## Mean nearest-neighbour distance, work function and density of states near the Fermi level across a set of films that contain zirconium

We calculated the mean nearest-neighbour distance, work function and density of states near the Fermi level of 10 films that contain zirconium with PBEsol, running the calculations in VASP. The table gathers the results.

| crystal | crystal structure | film | mean nearest-neighbour distance (Å) | work function (eV) | DOS within 0.2 eV of the Fermi level (states/eV per atom) |
|---|---|---|---|---|---|
| Zr5Hf3Al2(11-20) | – | 8 Å, Al at the surface | 2.990 | 3.6 | 1.29 |
| Zr2Au(101) | I4/mmm | 6.3 Å | 2.945 | 3.6 | 1.15 |
| ZrRu(110) | – | 11 Å, Ru at the surface | 2.735 | 4.2 | 0.68 |
| Zr2SnC(11-20) | P6_3/mmc | 6.7 Å | 2.381 | 3.3 | 0.69 |
| ZrNi4As2(001) | P4_2/mnm | 9.3 Å | 2.374 | 4.6 | 0.82 |
| ZrHf2C3(001) | Immm | 14.7 Å | 2.258 | 3.7 | 0.30 |
| Zr2HfN3(001) | Immm | 4.8 Å | 2.198 | 3.2 | 0.62 |
| ZrTiCN(110) | P4/mmm | 11.2 Å | 2.150 | 3.2 | 0.36 |
| ZrTiN2(010) | C2/m | 7.8 Å | 2.064 | 3.0 | 0.55 |
| Sc3Zr2B10(11-20) | – | 8 Å, Zr at the surface | 1.982 | 3.9 | 0.46 |

In this table, mean nearest-neighbour distance and density of states near the Fermi level tend to move in the same direction, with a larger mean nearest-neighbour distance in most cases pairing with a higher density of states near the Fermi level. ZrHf2C3(001) and ZrTiN2(010) run against this tendency. ZrHf2C3(001) has the larger mean nearest-neighbour distance of the two (2.258 Å and 2.064 Å), while its density of states near the Fermi level is lower (0.30 states/eV per atom and 0.55 states/eV per atom). If we take only the crystals that contain carbon, there are 3 of them, and their mean density of states near the Fermi level is 0.45 states/eV per atom. The remaining ones come to 0.80 states/eV per atom. Scanning the density of states near the Fermi level column, you will find the largest value for Zr5Hf3Al2(11-20), at 1.29 states/eV per atom, and the smallest for ZrHf2C3(001), at 0.30 states/eV per atom.